We calculated the formation energy, volume per atom, density and Fermi velocity of 8 crystals of two elements with MS1, using VASP. The results are collected in the table.

| crystal | formation energy (eV/atom) | volume per atom (Å³) | density (g/cm³) | mean Fermi velocity (×10⁵ m/s) |
|---|---|---|---|---|
| IrMo (Pmma) | -0.343 | 14.51 | 16.486 | 5.6 |
| Cu2Ag (Immm) | 0.094 | 13.21 | 9.843 | 10.8 |
| AlMo (Cmmm) | -0.144 | 15.15 | 6.739 | 6.9 |
| MoP (WC type) | -0.554 | 14.34 | 7.350 | 6.4 |
| TiAl (P4/mmm) | -0.432 | 16.20 | 3.837 | 4.2 |
| TaAl (Cmmm) | -0.233 | 16.42 | 10.515 | 5.9 |
| ZrAs (R3m) | -1.193 | 20.32 | 6.789 | 3.3 |
| ZrAs (NiAs type) | -1.156 | 20.80 | 6.633 | 4.6 |

There is a tendency for the formation energy to be higher when the Fermi velocity is higher. The tendency does not hold for MoP and IrMo. With 6.4 ×10⁵ m/s against 5.6 ×10⁵ m/s, MoP has the higher Fermi velocity, but with -0.554 eV/atom against -0.343 eV/atom, its formation energy is lower. Of the crystals in the table, Cu2Ag has the highest Fermi velocity (10.8 ×10⁵ m/s) and ZrAs (R3m) the lowest (3.3 ×10⁵ m/s).